**Computed change in volume per atom and distance to the site's neighbours across point defects in crystals that contain lanthanum**

In this experiment the change in volume per atom and distance to the site's neighbours of 10 point defects in crystals that contain lanthanum were computed with SevenNet-l3i5, and SevenNet 0.13.0 was used for all runs. The table collects the results.

| crystal | crystal structure | defect | change in volume (%) | mean distance to neighbours (Å) |
|---|---|---|---|---|
| LaInO3 | Pnma | 4.17% P | 3.01 | 2.6167 |
| Ba2LaRuO6 | P-1 | S-doped, cell of 40 atoms | 2.18 | 2.3179 |
| La2Si2O7 | P2_1/m | 12.5% Bi | 2.00 | 2.1676 |
| LaCuTeO | P4/nmm | 12.5% Mg | 1.65 | 2.9115 |
| LaRh3B | Pm-3m | P-doped, cell of 40 atoms | 1.64 | 2.2776 |
| BaLa2PdO5 | P4/mbm | In-doped, cell of 36 atoms | 1.36 | 2.0797 |
| LaCuSO | P4/nmm | Se-doped, cell of 32 atoms | 0.97 | 2.5381 |
| LaPt2Si2 | P4/nmm | 12.5% Ge | 0.96 | 2.5480 |
| La3GaO | Pm-3m | N-doped, cell of 35 atoms | 0.54 | 2.5026 |
| LaSn3 | Cu3Au type | Ce-doped, cell of 32 atoms | -0.67 | 3.3487 |

In these data the change in volume per atom does not follow the distance to the site's neighbours in any evident way. No crystal here exceeds Ce-doped LaSn3 in distance to the site's neighbours, which reaches 3.3487 Å, and none falls below In-doped BaLa2PdO5, which comes to 2.0797 Å.